# Refractive indices at 589 nm with excitons of crystals of space group R-3

This table contains calculated values of the refractive indices at 589 nm with excitons for 15 crystals of space group R-3. The calculations were made with HSE06+BSE in VASP 6.6.1. Structures relaxed beforehand with r2SCAN were used. Mean atomic masses are taken from the chemical formula and are not results of the calculations.

| crystal | refractive index at 589 nm, with excitons | mean atomic mass (u) |
|---|---|---|
| Ba2TaBiO6 | 2.45 | 76.1 |
| HfCdO3 | 2.22 | 67.8 |
| La2ZnSiO6 | 2.17 | 46.7 |
| HfZnO3 | 2.16 | 58.4 |
| La2CdSiO6 | 2.16 | 51.4 |
| La2AlInO6 | 2.14 | 51.6 |
| La2MgSiO6 | 2.14 | 42.6 |
| La2O3 | 2.10 | 65.2 |
| KNbO3 | 2.07 | 36.0 |
| SrHfO3 | 2.00 | 62.8 |
| ZnGeO3 | 1.99 | 37.2 |
| MgSnO3 | 1.99 | 38.2 |
| MgGeO3 | 1.90 | 29.0 |
| TiZnF6 | 1.70 | 28.4 |
| RbAlC2O6 | 1.67 | 23.2 |

The refractive index at 589 nm with excitons ranges from 1.67 for RbAlC2O6 to 2.45 for Ba2TaBiO6. Crystals with a higher mean atomic mass tend to have a higher refractive index at 589 nm with excitons as well. This does not hold for La2O3 and La2ZnSiO6. The mean atomic mass of La2O3 is higher, 65.2 u against 46.7 u, while its refractive index at 589 nm with excitons is lower, 2.10 against 2.17.